Calculations with PBEsol in VASP 6.6.1 gave the mean nearest-neighbour distance, lattice thermal conductivity at 300 K, elastic constant C44 and elastic constant C13 of 8 crystals of space group R3m. The table below shows the results.

| crystal | mean nearest-neighbour distance (Å) | lattice thermal conductivity at 300 K (W/(m K)) | C44 (GPa) | C13 (GPa) |
|---|---|---|---|---|
| InSiP | 2.417 | 32.3 | 32.6 | 36.7 |
| In5As3P2 | 2.587 | 22.1 | 25.0 | 34.0 |
| ScAlIn2N4 | 2.210 | 6.5 | 108.7 | 100.2 |
| InAlSb2 | 2.707 | 13.3 | 21.6 | 26.9 |
| Al5Sb3P2 | 2.489 | 19.9 | 28.9 | 34.5 |
| Al3B2As3P2 | 2.194 | 19.5 | 43.3 | 48.8 |
| AlIn4As5 | 2.579 | 15.3 | 24.8 | 33.1 |
| AlGa2In2Sb5 | 2.687 | 10.0 | 22.3 | 26.7 |

- Of the crystals in the table, ScAlIn2N4 has the highest elastic constant C44, at 108.7 GPa. InAlSb2 has the lowest, at 21.6 GPa.
- Crystals with a higher elastic constant C13 mostly have a higher elastic constant C44 as well.
- Compare InAlSb2 and AlGa2In2Sb5. The elastic constant C13 is 26.9 GPa for InAlSb2 and 26.7 GPa for AlGa2In2Sb5. The elastic constant C44 is 21.6 GPa for InAlSb2 and 22.3 GPa for AlGa2In2Sb5. So InAlSb2 has the higher elastic constant C13 but the lower elastic constant C44.